# Crystals of three elements and their elastic constant C44, Poisson's ratio, volume per atom and Young's modulus

The table below lists elastic constant C44, Poisson's ratio, volume per atom and Young's modulus for 10 crystals of three elements, all calculated at the PET-OMat-S level with UPET 0.3.1.

| crystal | structure | C44 (GPa) | Poisson's ratio | volume per atom (Å³) | Young's modulus (GPa) |
|---|---|---|---|---|---|
| ThIn4C4 | I4/m | 17.87 | 0.336 | 16.644 | 109 |
| TiCo6W | P-6m2 | 99.20 | 0.277 | 11.492 | 293 |
| Ti2MnRh | P4/mmm | 64.33 | 0.314 | 13.997 | 206 |
| CaIr2O6 | P-31m | 40.82 | 0.306 | 13.321 | 110 |
| VBO3 | R-3c | 68.49 | 0.315 | 9.401 | 208 |
| TiMn2Ga5 | I4/mmm | 61.71 | 0.267 | 14.645 | 150 |
| Li2InSb | P4/mmm | 21.96 | 0.285 | 20.542 | 47 |
| ZnIn2S4 | P-42m | 31.04 | 0.272 | 24.752 | 56 |
| Mg3Ag2S4 | P-43m | 16.66 | 0.367 | 22.711 | 40 |
| Al3Cu2Rh | P4/mmm | 90.04 | 0.380 | 13.379 | 99 |

Among these crystals, TiCo6W has the highest Young's modulus (293 GPa) and Mg3Ag2S4 the lowest (40 GPa). In general, the volume per atom is smaller where the Young's modulus is higher, with some exceptions. The trend does not hold for Ti2MnRh and CaIr2O6. Although Ti2MnRh has the higher Young's modulus (206 GPa against 110 GPa), its volume per atom is larger: 13.997 Å³ against 13.321 Å³. Of the crystals listed, 3 contain titanium. Their mean Young's modulus is 216 GPa, while the remaining ones average 96 GPa.